The table lists mean nearest-neighbour distance, density and density of states near the Fermi level for 6 crystals of two elements. All values were calculated with PBE in SIESTA 5.4.2.

```
crystal,structure,mean nearest-neighbour distance (Å),density (g/cm³),DOS within 0.2 eV of the Fermi level (states/eV per atom)
NbO2,P4_2/mnm,2.03,5.75,0.5
Al2Cu,antifluorite,2.51,3.99,0.3
Al2Ru,P4/mmm,2.56,5.01,0.4
RhMo2,fluorite,2.59,9.11,1.2
HfAl3,I4/mmm,2.83,6.27,0.3
YPt2,cubic Laves,2.88,14.00,0.6
```

Where the density of states near the Fermi level is higher, the density is mostly higher too. Al2Ru and HfAl3 go against this. Al2Ru has the higher density of states near the Fermi level (0.4 states/eV per atom against 0.3 states/eV per atom) but the lower density (5.01 g/cm³ against 6.27 g/cm³).